For 8 crystals that contain zirconium, the formation energy and density were calculated with PBEsol using the unnamed plane-wave code. The results are collected in the following table. Unlike the other columns, the mean atomic mass is derived from the formula alone and was not calculated.

```
crystal            formation energy (eV/atom)  density (g/cm³)  mean atomic mass (u)
ScZrAg6 (P-6m2)                         −0.10            9.087                  97.9
ZrHf2SiC4 (P3m1)                        −0.16            7.575                  65.5
ZrTi2Mo2N5 (C2/m)                       −1.29            7.379                  44.9
Zr2Cu (C2/m)                            −0.09            7.243                  82.0
ZrSe2 (P2_1/c)                          −1.28            6.078                  83.1
Zr4HfS10 (Immm)                         −1.35            4.859                  57.6
Ce2ZrS6 (P-3m1)                         −1.68            4.842                  62.6
ZrS2 (Pa-3)                             −1.34            4.182                  51.8
```

The formation energy ranges from −1.68 eV/atom for Ce2ZrS6 to −0.09 eV/atom for Zr2Cu. Crystals with a higher formation energy tend to have a higher density as well, although the relation is not strict. The tendency does not hold for Zr2Cu and ZrHf2SiC4: with −0.09 eV/atom the formation energy of Zr2Cu is higher than the −0.16 eV/atom of ZrHf2SiC4, while the density of Zr2Cu, 7.243 g/cm³, is lower than that of ZrHf2SiC4, 7.575 g/cm³.